This table holds calculated values of bulk modulus, Young's modulus and mean nearest-neighbour distance for 7 crystals of space group Cmm2 that contain cobalt. The calculations used MACE-MPA-0 and were run in MACE.

```
crystal      bulk modulus (GPa)  Young's modulus (GPa)  mean nearest-neighbour distance (Å)
MnCoF4                       86                   87.5                                 2.11
Al4CoCu2Ir                  172                  230.4                                 2.52
FeCo7                       181                  198.6                                 2.48
Fe3Co2Ni2W                  188                  218.7                                 2.52
FeCo2Ni2W3                  249                  263.8                                 2.57
MnFe4Co3                    172                  202.1                                 2.44
Al7CoCu4Ir4                 180                  183.5                                 2.55
```

Crystals with a higher bulk modulus mostly have a larger mean nearest-neighbour distance as well. An exception appears between FeCo7 (bulk modulus 181 GPa, mean nearest-neighbour distance 2.48 Å) and Al4CoCu2Ir (bulk modulus 172 GPa, mean nearest-neighbour distance 2.52 Å). The bulk modulus is higher for FeCo7, but its mean nearest-neighbour distance is smaller.